The following table gathers calculated values of the elastic constant C11, mean nearest-neighbour distance and bulk modulus for 10 crystals of space group I4mm. All of them come from MACE-MPA-0 calculations carried out in MACE.

```
crystal,C11 (GPa),mean nearest-neighbour distance (Å),bulk modulus (GPa)
ZrTaCu,166.9,2.786,121.27
AlCoRu,238.7,2.504,153.48
HfWSi,279.1,2.717,173.85
Pt4SiGe3,226.0,2.485,159.10
MoSiGe,381.8,2.621,189.45
Al2NiCuRu,174.9,2.480,149.66
ZrNbPb2O6,172.0,2.106,104.85
TaNbMoC3,609.9,2.176,348.40
CuSnO2,133.2,2.116,105.44
HfTiVN3,454.0,2.066,254.25
```

The bulk modulus spans a range from 104.85 GPa for ZrNbPb2O6 to 348.40 GPa for TaNbMoC3. There is a general tendency for the bulk modulus to be higher where the elastic constant C11 is higher. Compare AlCoRu with Pt4SiGe3. Although AlCoRu has the higher elastic constant C11 (238.7 GPa versus 226.0 GPa), its bulk modulus of 153.48 GPa is lower than that of Pt4SiGe3, which is 159.10 GPa. A useful split is between the 3 crystals that contain copper and the others. The mean bulk modulus is 125.46 GPa for the former and 197.63 GPa for the latter.